The minimum optical phonon frequency, effective hole mass and maximum zone-centre phonon frequency without LO shift of 11 crystals of three elements were calculated with LDA in Quantum ESPRESSO 7.5, and the results are collected in the following table.

```
crystal   structure  min. optical phonon at Γ (cm⁻¹)  hole mass (mₑ)  max. phonon at Γ, no LO shift (cm⁻¹)
SiCO4          Cmmm                           -633.0             1.4                                  1002
SnSiO3         Amm2                           -357.9             1.1                                   725
MgSn2Br6      P-31m                             19.1             0.5                                   220
CdPbSe2       P-4m2                             25.3             0.6                                   170
MoTeSe        P-6m2                             29.1             0.7                                   342
Zn5TeS4       I-4m2                             49.6             0.4                                   324
MgZnSe2         R3m                             50.2             0.3                                   304
NaBrF        I4/mmm                             54.0             1.0                                   365
YAgSe2         P3m1                             67.7             0.4                                   215
SiSn3C4       P-43m                            142.4             0.5                                   707
Li2SiN2      I4/mmm                            213.3             1.3                                  1280
```

Maximum zone-centre phonon frequency without LO shift and effective hole mass are positively correlated in this set: crystals whose maximum zone-centre phonon frequency without LO shift is higher mostly have a larger effective hole mass. This does not apply to every pair. Zn5TeS4 has a higher maximum zone-centre phonon frequency without LO shift than CdPbSe2 (324 cm⁻¹ and 170 cm⁻¹) and nevertheless a smaller effective hole mass (0.4 mₑ and 0.6 mₑ). Among these crystals, SiCO4 has the largest effective hole mass (1.4 mₑ) and MgZnSe2 the smallest effective hole mass (0.3 mₑ).

The table reports imaginary phonon frequencies with a negative sign. Their presence indicates that the structure as given is not a stable one.